The table below lists maximum gap near the Fermi level and maximum atomic spin moment for 13 point defects in crystals that contain sulfur. All values were calculated with r2SCAN+rVV10 in the unnamed plane-wave code. Before these calculations, the structures were relaxed with r2SCAN.

```
crystal     crystal structure                                      defect  max. gap near the Fermi level (eV)  max. spin moment of an atom (μB)
MnS                     I-4m2            S interstitial, cell of 33 atoms                                 0.7                              4.18
CuSbS2                   Pnma                  Cr-doped, cell of 32 atoms                                 0.3                              3.73
RuS2                     Pnnm                  Mn-doped, cell of 24 atoms                                 0.6                              1.22
In2S3                    R-3c                  Ti-doped, cell of 40 atoms                                 1.2                              0.75
Mg2ZnCd2S5               Imm2                  As-doped, cell of 30 atoms                                 1.3                              0.37
ZnGa2S4                   I-4  Ga vacancy (site 2 of 2), cell of 34 atoms                                 2.4                              0.37
Ga2S3                      Cc                  Hg-doped, cell of 40 atoms                                 2.0                              0.35
Tl3SbS3                   R3m                   P-doped, cell of 28 atoms                                 0.9                              0.33
KAuS                     Cmcm                   P-doped, cell of 24 atoms                                 1.4                              0.29
PbSb2S3O3                  Cm                Sb vacancy, cell of 26 atoms                                 0.8                              0.22
BeCd3S4                 P-43m                  Sb-doped, cell of 32 atoms                                 1.1                              0.21
Cu2ZnSnS4              Pmn2_1                  Cl-doped, cell of 32 atoms                                 0.7                              0.16
Ga2Ag2TeS3                 C2                  Pb-doped, cell of 32 atoms                                 0.8                              0.15
```

The S interstitial in MnS has the largest maximum atomic spin moment in the table, at 4.18 μB. Pb-doped Ga2Ag2TeS3 has the smallest, at 0.15 μB. In this table the maximum gap near the Fermi level and the maximum atomic spin moment show no clear relation.